Formation energy and density for a set of crystals that contain nitrogen

Calculations with VASP at the PBE level furnish the formation energy and density of the 10 crystals that contain nitrogen collected in the following table. The column giving the mean atomic mass is derived from the formula, not from the calculations.

| crystal | structure | formation energy (eV/atom) | mean atomic mass (u) | density (g/cm³) |
|---|---|---|---|---|
| Y2Sc9GaN12 | C2/m | -1.668 | 34.2 | 4.74 |
| NaSi2N3 | Cmc2_1 | -1.034 | 20.2 | 3.11 |
| ZrHfTi2N4 | I-4m2 | -1.705 | 52.7 | 8.05 |
| Zr2HfTaN4 | P4mm | -1.528 | 74.7 | 10.65 |
| ZrHf2NbN4 | P2/m | -1.586 | 74.6 | 10.70 |
| MoN | P-62m | -0.226 | 55.0 | 8.36 |
| GeSn2N4 | P2_1/m | 0.245 | 52.3 | 5.50 |
| Nb2WCN2 | Imm2 | -0.762 | 68.3 | 10.46 |
| Sc3GaN4 | Imma | -1.395 | 32.6 | 4.84 |
| Al4B4P7N | Cm | -0.190 | 23.9 | 2.65 |

- The density is highest for ZrHf2NbN4, with 10.70 g/cm³, and lowest for Al4B4P7N, with 2.65 g/cm³.
- A higher mean atomic mass tends to accompany a higher density in this table.
- The tendency does not hold for Y2Sc9GaN12 and Sc3GaN4. Although the mean atomic mass of Y2Sc9GaN12 is higher (34.2 u as against 32.6 u), its density of 4.74 g/cm³ is lower than the 4.84 g/cm³ of Sc3GaN4.
- Dividing the mean atomic mass, in u, by the volume per atom, in Å³, and multiplying by 1.6605 gives the density in g/cm³.
- The 3 crystals that contain zirconium have a mean density of 9.80 g/cm³, the remainder one of 5.67 g/cm³.

PBE usually gives volumes slightly larger than measured, and hence densities slightly too low.